**Mean nearest-neighbour distance and surface energy calculated for films with (001) faces that contain sulfur**

The table below lists the mean nearest-neighbour distance and surface energy of 11 films with (001) faces that contain sulfur, all calculated with PET-OMAD-S in UPET 0.3.1.

| crystal | crystal structure | film | mean nearest-neighbour distance (Å) | surface energy (J/m²) |
|---|---|---|---|---|
| RuS2(001) | Pnnm | 19.8 Å | 2.24 | 1.603 |
| CuAsS(001) | Pnma | 8.2 Å | 2.20 | 1.040 |
| PdSeS(001) | P2_1/c | 11.4 Å | 2.27 | 0.733 |
| AlGaS3(001) | C2/m | 13.5 Å | 2.27 | 0.684 |
| ScS(001) | rock salt | 12.9 Å | 2.52 | 0.605 |
| Cu2S(001) | P4_32_12 | 7.8 Å | 2.20 | 0.595 |
| LuS(001) | rock salt | 13.3 Å | 2.61 | 0.303 |
| K3SbS4(001) | I-43m | 7.7 Å | 2.64 | 0.228 |
| KSbS2(001) | C2/c | 14.6 Å | 2.61 | 0.189 |
| KHgS(001) | C2/m | 7.1 Å | 2.80 | 0.159 |
| TaInSe2S2(001) | P2_1/c | 9.5 Å | 2.44 | 0.154 |

The surface energy and the mean nearest-neighbour distance mostly ran in opposite directions: crystals with a higher surface energy generally showed a smaller mean nearest-neighbour distance. The tendency did not hold for PdSeS(001) and Cu2S(001). Although the surface energy of PdSeS(001) was higher (0.733 J/m², compared with 0.595 J/m²), its mean nearest-neighbour distance came out larger (2.27 Å, compared with 2.20 Å).